Formation energy, mean nearest-neighbour distance and minimum direct gap calculated for crystals of space group P3m1

For 14 crystals of space group P3m1, the formation energy, mean nearest-neighbour distance and minimum direct gap were calculated with revPBE using GPAW 26.7.0, and the results are collected in the table. The mean atomic mass was taken from the chemical formula and was not calculated.

| crystal | formation energy (eV/atom) | mean nearest-neighbour distance (Å) | minimum direct gap (eV) | mean atomic mass (u) |
|---|---|---|---|---|
| B2PN | -0.15 | 1.707 | 0.9 | 16.7 |
| ScAl2GaN4 | -0.99 | 1.953 | 2.9 | 28.1 |
| MgZnO2 | -1.90 | 2.012 | 1.7 | 30.4 |
| YAl2GaN4 | -0.86 | 1.974 | 2.4 | 33.6 |
| GaBP2 | -0.11 | 2.107 | 0.9 | 35.6 |
| Al2GaInN4 | -0.54 | 1.959 | 1.1 | 36.8 |
| MgZn2SeS2 | -0.94 | 2.427 | 1.6 | 49.7 |
| B2SbAs | 0.24 | 2.148 | 0.9 | 54.6 |
| LaYO3 | -3.27 | 2.340 | 4.5 | 55.2 |
| Al2SbAs | -0.30 | 2.559 | 0.3 | 62.7 |
| Ga3As2P | -0.36 | 2.466 | 0.4 | 65.0 |
| Zn2TeSe | -0.56 | 2.558 | 0.5 | 84.3 |
| Cd2TeSe | -0.55 | 2.753 | 0.3 | 107.8 |
| Pb2TeSe | -0.40 | 3.022 | 1.3 | 155.2 |

Across the table, the mean atomic mass was generally higher for crystals whose mean nearest-neighbour distance was larger. Comparing MgZnO2 with Al2GaInN4 went against the tendency: the mean nearest-neighbour distance of MgZnO2 was larger (2.012 Å against 1.959 Å), yet its mean atomic mass was lower (30.4 u against 36.8 u). In this set, the mean nearest-neighbour distance was largest for Pb2TeSe, with 3.022 Å, and smallest for B2PN, with 1.707 Å.